We calculate the elastic constant C44, Debye temperature and density of 10 crystals that contain antimony with PET-MAD-S 1.6, using UPET 0.3.1, and collect the results in the table below. Calculations of this kind do not show whether all of these crystals can be made, and some of them exist only on paper.

| crystal | C44 (GPa) | elastic Debye temperature (K) | density (g/cm³) |
|---|---|---|---|
| Cs2Mg2SbP (P4mm) | 13.85 | 207.8 | 3.99 |
| AlGa3Sb2P2 (P3m1) | 31.21 | 322.0 | 4.60 |
| Ga2In2SbP3 (R3m) | 29.45 | 286.0 | 4.86 |
| Ga2SbP (P-4m2) | 47.54 | 312.0 | 4.99 |
| Ga3InSb2As2 (P3m1) | 24.71 | 253.5 | 5.46 |
| In5Sb2As2P (R3m) | 20.74 | 220.5 | 5.46 |
| La4Bi3Sb (Pm-3m) | 15.86 | 180.8 | 7.44 |
| Zr10AlGaSb6 (P-31m) | 51.60 | 332.9 | 7.53 |
| SrHfBiSb (R3m) | 43.80 | 210.2 | 7.99 |
| PdPtSbAs (P3m1) | 14.54 | 185.6 | 10.71 |

Crystals with a higher Debye temperature mostly have a higher elastic constant C44 as well. The tendency does not hold for Cs2Mg2SbP and La4Bi3Sb. With 207.8 K against 180.8 K, Cs2Mg2SbP has the higher Debye temperature, yet its elastic constant C44 (13.85 GPa) is lower than that of La4Bi3Sb (15.86 GPa). On average, the Debye temperature comes to 301.3 K for the 5 crystals that contain gallium and to 201.0 K for the rest. At the top of the range for Debye temperature stands Zr10AlGaSb6 with 332.9 K. At the bottom stands La4Bi3Sb with 180.8 K.